**Films that contain hafnium: surface energy and work function**

This table holds surface energy and work function for 8 films that contain hafnium, all calculated in GPAW at the PBEsol level.

| crystal | crystal structure | film | surface energy (J/m²) | work function (eV) |
|---|---|---|---|---|
| ZrHf(11-20) | WC type | 9.5 Å | 1.924 | 3.20 |
| ScHf5(10-10) | P-62m | 4.8 Å | 2.107 | 3.48 |
| ZrHfN2(100) | Pmmn | 4.7 Å | 2.833 | 3.72 |
| ZrHfIn2(010) | P2_1/m | 4.1 Å | 1.447 | 4.11 |
| Hf2CoAuSn2(11-20) | R3m | 6.6 Å | 1.898 | 4.52 |
| HfNi2Si2(100) | I4/mmm | 5.6 Å | 2.495 | 4.67 |
| HfVO4(100) | P-42_1m | 7.0 Å | 1.011 | 4.79 |
| HfNi4W(100) | C2/m | 7.8 Å | 2.632 | 4.99 |

Sorting by work function gives no recognisable pattern in surface energy. Surface energy ranges from 1.011 J/m² for HfVO4(100) to 2.833 J/m² for ZrHfN2(100).